What follows is a table of 14 boron-doped crystals together with their distance to the site's neighbours and change in volume per atom, each value calculated with MACE-MPA-0 in MACE 0.3.16.

```
crystal     crystal structure                                                               defect  mean distance to neighbours (Å)  change in volume (%)
ScGaSiGeO7                 P1                                            B-doped, cell of 44 atoms                             1.50                −3.123
Si                       Ia-3                                            B-doped, cell of 32 atoms                             2.09                −2.914
Si2GeN4                    Cc                                            B-doped, cell of 28 atoms                             1.62                −2.869
Zn2SiGeP4                 I-4                                            B-doped, cell of 32 atoms                             2.05                −2.555
Si3Ge5Sn2                 R3m                                            B-doped, cell of 30 atoms                             2.17                −2.526
TaSi3C4                  P3m1                                            B-doped, cell of 32 atoms                             1.78                −2.025
SiGe                      R3m  B-doped, +2.4% biaxial strain in the (0001) plane, cell of 32 atoms                             2.16                −1.171
GeO2                 P4_2/mnm                                            B-doped, cell of 24 atoms                             2.00                 0.057
SnC                    P6_3mc                                            B-doped, cell of 32 atoms                             2.20                 0.399
Ti3WC4                   R-3m                                            B-doped, cell of 32 atoms                             2.21                 0.665
W2MoN3                  P-6m2                                            B-doped, cell of 24 atoms                             2.16                 1.061
HfSi5C6                    Pm                                            B-doped, cell of 24 atoms                             2.00                 1.431
LiAgOs2O6                 R32                                            B-doped, cell of 40 atoms                             2.09                 1.478
LiC6                   P6/mmm                                            B-doped, cell of 28 atoms                             1.49                 3.870
```

The change in volume per atom gives little indication of the distance to the site's neighbours here, since the two do not follow each other in any clear way. For B-doped Si and B-doped Si2GeN4, the change in volume per atom is almost equal, at −2.914 % and −2.869 %, whereas the distance to the site's neighbours is clearly different, at 2.09 Å and 1.62 Å. Of the crystals in the table, B-doped Ti3WC4 has the largest distance to the site's neighbours, at 2.21 Å, and B-doped LiC6 the smallest distance to the site's neighbours, at 1.49 Å.